Calculated elastic constant C44, shear modulus and bulk modulus of crystals that contain lanthanum

Listed below are 18 crystals that contain lanthanum together with their elastic constant C44, shear modulus and bulk modulus. All values were calculated with MACE-MPA-0 using MACE.

\begin{tabular}{lrrr}
\hline
crystal & C44 (GPa) & shear modulus (GPa) & bulk modulus (GPa) \\
\hline
La2CdS4 (spinel) & 19 & 16 & 52.34 \\
LaNbGe2O8 (I-4m2) & 48 & 54 & 155.72 \\
RbLaPb2O6 (P4/mmm) & 47 & 55 & 108.16 \\
La2Be3As4 (P-6m2) & 23 & 30 & 58.20 \\
NaLaZr2O6 (P4/mmm) & 47 & 69 & 166.38 \\
La2YScO6 (P-3m1) & 35 & 21 & 108.04 \\
LaGdSeO2 (P3m1) & 59 & 50 & 100.05 \\
Ba2La2CuO6 (I4/mmm) & 38 & 43 & 93.43 \\
La4P2S3 (P-6m2) & 16 & 19 & 53.57 \\
LaGd3O6 (P3m1) & 58 & 25 & 127.16 \\
La2FeBiO6 (R-3) & 24 & 34 & 93.47 \\
LaZnPO (R-3m) & 46 & 48 & 103.56 \\
La2ScGaO6 (Fm-3m) & 23 & 43 & 174.96 \\
La2P (I4/mmm) & 31 & 35 & 63.57 \\
KLaZr2O6 (P4/mmm) & 62 & 79 & 164.01 \\
LaScCO (R3m) & 58 & 62 & 112.40 \\
La2O3 (P-3m1) & 56 & 33 & 106.41 \\
LiLaIn6 (P4/mmm) & 21 & 18 & 37.01 \\
\hline
\end{tabular}

A tendency can be seen for the shear modulus to be higher in crystals whose bulk modulus is higher. LaGd3O6 and LaGdSeO2 go against this. Although the bulk modulus of LaGd3O6 (127.16 GPa) is higher than that of LaGdSeO2 (100.05 GPa), a lower shear modulus is obtained for LaGd3O6: 25 GPa against 50 GPa. The bulk modulus of RbLaPb2O6, 108.16 GPa, is close to that of La2YScO6, 108.04 GPa. The shear modulus, however, is 55 GPa for RbLaPb2O6 and 21 GPa for La2YScO6. Of all crystals in the table, LiLaIn6 has the lowest bulk modulus (37.01 GPa) and La2ScGaO6 the highest (174.96 GPa). Averaged over the 13 crystals that contain oxygen, the bulk modulus is 124.13 GPa. For the remaining crystals, the average is 52.94 GPa.